Maximum shift of a host atom and outward shift of the neighbours across silicon vacancies

The table lists 18 silicon vacancies with their maximum shift of a host atom and outward shift of the neighbours. I calculated all values with PET-MAD-S 1.6 in UPET.

```
crystal     crystal structure                                                defect  max. shift of a host atom (Å)  mean outward shift of neighbours (Å)
FePtSi4                  R-3m            Si vacancy (3-fold site), cell of 23 atoms                           0.04                                   0.0
Co3Ni2Si10               R-3m            Si vacancy (site 2 of 5), cell of 44 atoms                           0.07                                   0.0
TaW3Si8                  C2/m            Si vacancy (site 2 of 4), cell of 35 atoms                           0.11                                   0.0
CaSi2                    R-3m            Si vacancy (site 2 of 2), cell of 23 atoms                           0.12                                   0.0
YRu2Si2                I4/mmm                          Si vacancy, cell of 24 atoms                           0.12                                  -0.1
WSi2                   P6_222                          Si vacancy, cell of 26 atoms                           0.15                                   0.0
HfTiNb2Si4                R3m  Si vacancy (next to 3 Hf and 3 Ti), cell of 31 atoms                           0.20                                   0.0
Si5Ge                   I-4m2            Si vacancy (site 1 of 3), cell of 29 atoms                           0.22                                  -0.2
SiC                    P6_3mc            Si vacancy (site 2 of 3), cell of 47 atoms                           0.25                                   0.2
Si2Ge                    P3m1            Si vacancy (site 4 of 8), cell of 47 atoms                           0.26                                  -0.2
Si7Ge3                     Cm            Si vacancy (site 3 of 7), cell of 29 atoms                           0.27                                  -0.2
Si3Ge5                  P-43m                          Si vacancy, cell of 31 atoms                           0.35                                  -0.3
SiGe2Sn                 P-4m2                          Si vacancy, cell of 31 atoms                           0.37                                  -0.3
Si2Ge3Sn                 P3m1            Si vacancy (site 2 of 2), cell of 23 atoms                           0.37                                  -0.2
SiGe                    I-4m2  Si vacancy (next to 2 Ge and 2 Si), cell of 29 atoms                           0.39                                  -0.3
Si3C                    P-4m2           Si vacancy (next to 4 Si), cell of 31 atoms                           0.43                                  -0.2
Si3Ge7                    R3m            Si vacancy (site 3 of 3), cell of 29 atoms                           0.49                                  -0.3
Si4GeC3                 P-43m                          Si vacancy, cell of 31 atoms                           1.65                                  -0.4
```

For maximum shift of a host atom, the range runs from 0.04 Å for the Si vacancy in FePtSi4 up to 1.65 Å for the Si vacancy in Si4GeC3. As a rule, the maximum shift of a host atom is smaller where the outward shift of the neighbours is larger, with some exceptions. The Si vacancy in SiC and the Si vacancy in YRu2Si2 do not fit the tendency. With 0.2 Å against -0.1 Å, the Si vacancy in SiC has the larger outward shift of the neighbours, while its maximum shift of a host atom of 0.25 Å is larger than the 0.12 Å of the Si vacancy in YRu2Si2. Likewise, the Si vacancy in Si3C and the Si vacancy in Si3Ge5 do not follow the pattern. The larger outward shift of the neighbours belongs to the Si vacancy in Si3C (-0.2 Å vs. -0.3 Å for the Si vacancy in Si3Ge5), while the maximum shift of a host atom of the Si vacancy in Si3C, 0.43 Å, is larger than that of the Si vacancy in Si3Ge5, 0.35 Å. Mean maximum shift of a host atom: 0.78 Å for the 3 crystals that contain carbon, 0.24 Å for all others.